# Computed values for crystals that contain chlorine: elastic constant C13, density and elastic constant C12

These are my SevenNet-l3i5+D3(BJ) results from SevenNet 0.13.0 for 10 crystals that contain chlorine, listing the elastic constant C13, density and elastic constant C12 of each.

| crystal | structure | C13 (GPa) | density (g/cm³) | C12 (GPa) |
|---|---|---|---|---|
| Cs2SnI3Cl3 | R3m | 7.2 | 4.19 | 9 |
| BaGaBCl2O3 | P6_3/m | 20.8 | 4.17 | 64 |
| Cs3CdCl5 | I4/mcm | 10.3 | 3.56 | 7 |
| Rb3Mo2Cl9 | P6_3/mmc | 8.5 | 3.34 | 13 |
| Na5Cl4F | I4/mmm | 10.6 | 2.09 | 24 |
| Li3AgCl4 | R-3m | 24.7 | 3.25 | 20 |
| Rb3Cr2Cl9 | P6_3/mmc | 6.7 | 3.02 | 12 |
| CsRbCl2 | P4/mmm | 8.3 | 3.63 | 15 |
| Li2BiCl5 | I4/m | 8.4 | 3.47 | 8 |
| AlCuNCl | P3m1 | 69.0 | 4.25 | 107 |

As far as I can tell, the density doesn't follow the elastic constant C13 here, in either direction. The density ranges from 2.09 g/cm³ for Na5Cl4F up to 4.25 g/cm³ for AlCuNCl.